For each of 9 films with (010) faces that contain oxygen, the table gives the electron affinity and minimum direct gap as calculated with PBE in VASP.

| crystal | crystal structure | film | electron affinity (eV) | minimum direct gap (eV) |
|---|---|---|---|---|
| Sc2TiSiO7(010) | Cm | 8.8 Å | 2.567 | 3.806 |
| ZrTiO4(010) | Pc | 10.0 Å | 4.259 | 2.936 |
| ZrSiN2O(010) | Cc | 11.5 Å | 3.512 | 2.595 |
| ZrO2(010) | P2_1/c | 5.2 Å | 1.726 | 2.147 |
| AlInO3(010) | Cc | 6.1 Å | 4.386 | 2.038 |
| TiSnO4(010) | Cmmm | 13.4 Å | 5.495 | 1.770 |
| SiGeN2O(010) | Cm | 6.0 Å | 4.884 | 1.726 |
| VInO4(010) | P2/c | 11.5 Å | 5.265 | 1.646 |
| Cd2SiO4(010) | Pbam | 9.7 Å | 4.654 | 0.574 |

Crystals with a larger electron affinity mostly have a smaller minimum direct gap. TiSnO4(010) does not follow this: its electron affinity is larger than that of Cd2SiO4(010) (5.495 eV against 4.654 eV), yet its minimum direct gap is larger (1.770 eV against 0.574 eV). In this set, TiSnO4(010) has the largest electron affinity and ZrO2(010) the smallest electron affinity, with values of 5.495 eV and 1.726 eV.